Distance to the site's neighbours and maximum gap near the Fermi level computed for a set of point defects in crystals that contain phosphorus

The values of distance to the site's neighbours and maximum gap near the Fermi level shown here for 8 point defects in crystals that contain phosphorus were obtained from calculations with PBE, run in GPAW.

| crystal | crystal structure | defect | mean distance to neighbours (Å) | max. gap near the Fermi level (eV) |
|---|---|---|---|---|
| Ge2PBr | – | I-doped, sheet, cell of 32 atoms | 2.8843 | 1.14 |
| Li2ZnCdP2 | P-4m2 | 6.25% Pb | 2.7487 | 0.78 |
| AlIn2AsP2 | P3m1 | S-doped, cell of 24 atoms | 2.6008 | 0.61 |
| GaInP2 | P3m1 | Hg-doped, cell of 36 atoms | 2.5721 | 0.51 |
| P | – | 12.5% Sb, sheet | 2.5556 | 0.84 |
| Al2AsP | P-4m2 | 12.5% Ge | 2.4895 | 1.12 |
| Ge2AsP | – | 16.7% Si, sheet | 2.3979 | 0.89 |
| NaLi2PS4 | I-4 | As-doped, cell of 32 atoms | 2.2753 | 0.94 |

The largest maximum gap near the Fermi level in the table belongs to I-doped Ge2PBr (1.14 eV), the smallest to Hg-doped GaInP2 (0.51 eV). Sorting the crystals by maximum gap near the Fermi level does not bring any clear order into their distances to the site's neighbours.